The following table gathers 7 crystals of space group P-3, together with their formation energy and lattice parameter c as calculated at the SevenNet-l3i5 level in SevenNet. Only the mean atomic mass stands apart here, as it is obtained from the formula and not from the calculations.

<table>
<tr><th>crystal</th><th>formation energy (eV/atom)</th><th>mean atomic mass (u)</th><th>c (Å)</th></tr>
<tr><td>CaMg4PbS6O24</td><td>-1.9140</td><td>26</td><td>7.543</td></tr>
<tr><td>SrAl2Ge2O8</td><td>-2.4686</td><td>32</td><td>7.882</td></tr>
<tr><td>BaAl2Si2O8</td><td>-3.0275</td><td>29</td><td>7.950</td></tr>
<tr><td>SrGa2Ge2O8</td><td>-2.0016</td><td>38</td><td>8.021</td></tr>
<tr><td>BaGa2Si2O8</td><td>-2.5467</td><td>35</td><td>8.144</td></tr>
<tr><td>BaSc2Si2O8</td><td>-3.1235</td><td>32</td><td>8.289</td></tr>
<tr><td>BaIn2Si2O8</td><td>-2.3590</td><td>42</td><td>8.534</td></tr>
</table>

On the whole, the mean atomic mass rises along with the lattice parameter c: where the lattice parameter c is larger, the mean atomic mass is usually higher too. Contrary to this tendency, BaSc2Si2O8 has a larger lattice parameter c than SrGa2Ge2O8 (8.289 Å against 8.021 Å), while its mean atomic mass is lower (32 u against 38 u). The lattice parameter c is largest for BaIn2Si2O8, at 8.534 Å, and smallest for CaMg4PbS6O24, at 7.543 Å. Consider the series BaAl2Si2O8 7.950 Å, BaGa2Si2O8 8.144 Å, BaIn2Si2O8 8.534 Å, in which a single element is replaced by the next one down its group. The lattice parameter c grows at each step.